Computed electron affinity, ionisation energy and band gap in sheets that contain sulfur

The table lists the electron affinity, ionisation energy and band gap of 10 sheets that contain sulfur, calculated with rSCAN in GPAW 26.7.0. The calculations start from structures that had already been relaxed with PBE+D3(BJ).

| crystal | form | electron affinity (eV) | ionisation energy (eV) | band gap (eV) |
|---|---|---|---|---|
| HfSnS4 | 3 layers | 6.4 | 6.88 | 0.498 |
| ZrSnS4 | single layer | 6.3 | 6.93 | 0.589 |
| VS2 | single layer | 5.9 | 6.31 | 0.461 |
| ZrSeS | 4 layers | 5.3 | 6.10 | 0.764 |
| ZrHf3Se4S4 | 2 layers | 5.3 | 6.12 | 0.825 |
| PtS2 | 3 layers | 5.0 | 5.68 | 0.650 |
| MoSeS | 2 layers | 4.7 | 6.06 | 1.323 |
| MoS2 | 2 layers | 4.4 | 5.69 | 1.309 |
| Cu2WSe2S2 | single layer | 4.1 | 5.67 | 1.586 |
| WS2 | single layer | 3.9 | 5.96 | 2.037 |

On the whole, the crystals whose electron affinity is larger are those whose band gap is smaller. ZrHf3Se4S4 and PtS2 go against this tendency. The electron affinity of ZrHf3Se4S4 is larger (5.3 eV against 5.0 eV), while its band gap is larger: 0.825 eV against 0.650 eV. The largest band gap in the table belongs to WS2 (2.037 eV), the smallest to VS2 (0.461 eV).